Below are the longitudinal speed of sound, mean nearest-neighbour distance, band gap and shear modulus of 6 crystals that contain tin. The values come from r2SCAN+SOC calculations done in the unnamed code, not from measurement.

| crystal | longitudinal speed of sound (km/s) | mean nearest-neighbour distance (Å) | band gap (eV) | shear modulus (GPa) |
|---|---|---|---|---|
| Cs2SnCl6 (Fm-3m) | 2.43 | 2.7335 | 3.176 | 6.50 |
| SnS (rock salt) | 4.50 | 2.9022 | 0.158 | 33.46 |
| SnSe (rock salt) | 3.99 | 3.0065 | 0.193 | 31.99 |
| Cs2SnBr6 (Fm-3m) | 2.13 | 2.9100 | 1.726 | 6.34 |
| Si4Sn (C2/m) | 6.78 | 2.3928 | 0.446 | 55.71 |
| Li7Sn2 (Cmmm) | 4.61 | 2.7316 | 0.000 | 25.96 |

The longitudinal speed of sound and the shear modulus broadly follow each other in this table: where one is higher, the other is mostly higher. An example that does not fit is Li7Sn2, whose longitudinal speed of sound (4.61 km/s) is higher than that of SnS (4.50 km/s), although its shear modulus (25.96 GPa) is lower than that of SnS (33.46 GPa). At the top of the range in shear modulus sits Si4Sn with 55.71 GPa, and at the bottom Cs2SnBr6 with 6.34 GPa.